### Density, mean nearest-neighbour distance and density of states near the Fermi level, crystals of space group Pmmm

Density, mean nearest-neighbour distance and density of states near the Fermi level of 10 crystals of space group Pmmm, from PBE calculations in GPAW 26.7.0.

| crystal | density (g/cm³) | mean nearest-neighbour distance (Å) | DOS within 0.2 eV of the Fermi level (states/eV per atom) |
|---|---|---|---|
| Ta3Al5 | 8.57 | 2.7751 | 0.51 |
| HfRu2W | 14.53 | 2.7438 | 1.05 |
| NbCoRuMo | 10.04 | 2.7017 | 1.10 |
| MnFePdPt | 11.83 | 2.6977 | 1.04 |
| CuRh3 | 11.25 | 2.6633 | 1.39 |
| CoCuPt2 | 15.49 | 2.6588 | 0.90 |
| Ta3Ge5 | 11.00 | 2.6432 | 0.48 |
| HfTaMo2Si4 | 8.85 | 2.5954 | 0.58 |
| Cd3TeC | 6.78 | 2.4374 | 0.23 |
| Cd3SeC | 6.55 | 2.3947 | 0.11 |

CuRh3 has the highest density of states near the Fermi level (1.39 states/eV per atom), and Cd3SeC has the lowest density of states near the Fermi level (0.11 states/eV per atom). Crystals with a higher density of states near the Fermi level mostly have a higher density. Against the trend, NbCoRuMo has a higher density of states near the Fermi level than CoCuPt2, 1.10 states/eV per atom against 0.90 states/eV per atom, while its density of 10.04 g/cm³ is lower than the 15.49 g/cm³ of CoCuPt2.